**Electron affinity and band gap for films that contain oxygen**

The table lists the electron affinity and band gap of 10 films that contain oxygen, calculated with LDA in CP2K. All calculations start from structures relaxed with HSE06.

| crystal | crystal structure | film | electron affinity (eV) | band gap (eV) |
|---|---|---|---|---|
| ScVO4(001) | I4_1/a | 13.2 Å | 5.66 | 2.446 |
| MgNiO3(0001) | R-3 | 9.0 Å | 6.65 | 1.220 |
| SnO2(110) | Pbcn | 7.3 Å | 6.38 | 1.258 |
| Zn2GaNO2(100) | Cmc2_1 | 14.4 Å | 4.65 | 1.307 |
| ZnAlNO(100) | Pca2_1 | 11.0 Å | 4.06 | 1.727 |
| LaBiO4(001) | C2/c | 10.3 Å | 5.22 | 0.725 |
| Bi2SO2(100) | Pnnm | 7.6 Å | 3.77 | 1.488 |
| Bi2SeO6(110) | Ccce | 8.0 Å | 4.42 | 2.514 |
| Pb3O4(100) | Pbam | 17.0 Å | 5.23 | 1.289 |
| MgVO3(010) | Cmcm | 10.1 Å | 3.92 | 0.590 |

The largest band gap in the table belongs to Bi2SeO6(110) (2.514 eV), the smallest to MgVO3(010) (0.590 eV). No clear trend connects the band gap with the electron affinity here.